Exercise: formation energy and band gap for a set of crystals of 5 elements

The table below listed the formation energy and band gap of 8 crystals of 5 elements, all calculated with PBEsol in VASP 6.6.1.

```
crystal,structure,formation energy (eV/atom),band gap (eV)
SrCaZrSnO6,F-43m,-2.80,3.885
Ba2Ca2BiPS,I4mm,-1.28,0.318
Ba2SrCdSiGe4,Cm,-0.45,0.000
AlGaIn2As3P,Pm,-0.28,0.473
Ag2HgSnSe2S2,Amm2,-0.22,0.000
Al2GaInSbAs5,Cm,-0.16,0.254
ZnCuAgSnTe4,Aem2,-0.15,0.000
Ni4CuAgSnSb,I-4m2,-0.12,0.000
```

On the whole, the formation energy was lower where the band gap was larger. This did not hold for Al2GaInSbAs5 and Ba2SrCdSiGe4. Although the band gap was larger for Al2GaInSbAs5 (0.254 eV) than for Ba2SrCdSiGe4 (0.000 eV), the formation energy of Al2GaInSbAs5 (-0.16 eV/atom) was higher than that of Ba2SrCdSiGe4 (-0.45 eV/atom).